Below are band gap and effective hole mass of 7 crystals of two elements. They come from LDA calculations run in VASP. All structures come from an earlier relaxation with r2SCAN.

```
crystal  structure  band gap (eV)  hole mass (mₑ)
PbF2      P4_12_12          4.072             2.6
PbCl2         Pnma          3.617             2.0
PbCl2     P4_2/mnm          2.817             1.3
PbBr2     P4_2/mnm          2.343             1.1
PbH2      P4_12_12          1.275             1.6
Si2C3        I-4m2          1.138             0.6
Cu2S      P4_32_12          0.530             1.0
```

Sorting by the effective hole mass roughly sorts the crystals by the band gap as well, in the same direction. One exception involves PbH2 and PbCl2 (P4_2/mnm). Of the two, PbH2 has the larger effective hole mass, 1.6 mₑ to 1.3 mₑ. Its band gap, at 1.275 eV, is smaller than the 2.817 eV of PbCl2 (P4_2/mnm). For the effective hole mass, Si2C3 marks the low end of the table and PbF2 the high end. Measured band gaps are usually larger than those from LDA.